## Calculated mean nearest-neighbour distance and formation energy of crystals that contain tin

For this entry we calculated the mean nearest-neighbour distance and formation energy of 11 crystals that contain tin, using PBE as implemented in VASP. Unlike the other columns, the mean atomic mass is simply worked out from the formula.

| crystal | structure | mean nearest-neighbour distance (Å) | mean atomic mass (u) | formation energy (eV/atom) |
|---|---|---|---|---|
| Mg2Zn2SiSnO8 | Imm2 | 1.893 | 32 | -2.0687 |
| Sn3SeS2 | C2/c | 2.908 | 83 | -0.4201 |
| MgIn2Sn | Cmmm | 3.244 | 93 | -0.0363 |
| HfNbSnO6 | Imm2 | 2.166 | 54 | -2.4422 |
| Mg2GeSnO6 | Cc | 1.889 | 34 | -2.0029 |
| Ge2SnC | P-6m2 | 2.183 | 69 | 0.4838 |
| Li5CdAg6Sn4 | Fmm2 | 2.909 | 79 | -0.2208 |
| Sr2In2SnPb | P3m1 | 3.134 | 122 | -0.4302 |
| NiAuSn2 | P3m1 | 2.649 | 123 | -0.2245 |
| GaNi6Sn | P-6m2 | 2.536 | 68 | -0.2207 |
| InSn4 | Ccce | 3.036 | 118 | 0.0944 |

Of all the entries, MgIn2Sn has the largest mean nearest-neighbour distance, at 3.244 Å, and Mg2GeSnO6 has the smallest, at 1.889 Å. Where the mean atomic mass is higher, the mean nearest-neighbour distance is usually larger too. An exception to watch for is NiAuSn2. Its mean atomic mass of 123 u is above the 93 u of MgIn2Sn, and still its mean nearest-neighbour distance (2.649 Å) is smaller than that of MgIn2Sn (3.244 Å).